**Calculated formation energy, minimum direct gap and density for crystals that contain lanthanum**

The values in the following table are the formation energy, minimum direct gap and density of 14 crystals that contain lanthanum. I obtained them from r2SCAN+rVV10 calculations carried out in VASP.

| crystal | structure | formation energy (eV/atom) | minimum direct gap (eV) | density (g/cm³) |
|---|---|---|---|---|
| LaPbPI2 | P-6m2 | -0.750 | 0.2 | 4.56 |
| La2GeI2 | R-3m | -1.656 | 0.6 | 5.33 |
| La2GeBr2 | R-3m | -1.867 | 0.7 | 5.06 |
| LaMgNO | P4/mmm | -2.010 | 1.1 | 5.27 |
| LaAlPbO4 | I4mm | -2.957 | 2.8 | 8.14 |
| LaAl2BiO6 | P-3m1 | -2.792 | 2.9 | 6.31 |
| LaAlO3 | P3m1 | -3.084 | 3.3 | 5.37 |
| LaAlO3 | cubic perovskite | -3.761 | 4.1 | 6.60 |
| LaScO3 | P3m1 | -3.710 | 4.2 | 5.60 |
| LaScAl2O6 | P-3m1 | -3.468 | 4.2 | 4.71 |
| LaLuAl2O6 | P-3m1 | -3.502 | 4.3 | 6.26 |
| LaYAl2O6 | P-3m1 | -3.519 | 4.4 | 5.01 |
| LaYO3 | P3m1 | -3.847 | 4.8 | 6.17 |
| LaLuAl2O6 | Imm2 | -3.701 | 4.9 | 7.42 |

Where one crystal has a higher formation energy than another, its minimum direct gap is usually smaller. LaLuAl2O6 (P-3m1) has a higher formation energy than LaAlO3 (cubic perovskite) (-3.502 eV/atom against -3.761 eV/atom), yet its minimum direct gap is larger: 4.3 eV against 4.1 eV. Likewise, LaYAl2O6 runs against the tendency when set beside LaScO3: its formation energy is higher (-3.519 eV/atom against -3.710 eV/atom), while its minimum direct gap is larger (4.4 eV against 4.2 eV). I compared the 11 crystals that contain oxygen with the remainder. Their mean formation energy is -3.305 eV/atom, that of the others -1.424 eV/atom. I find the highest formation energy for LaPbPI2 and the lowest for LaYO3, at -0.750 eV/atom and -3.847 eV/atom respectively.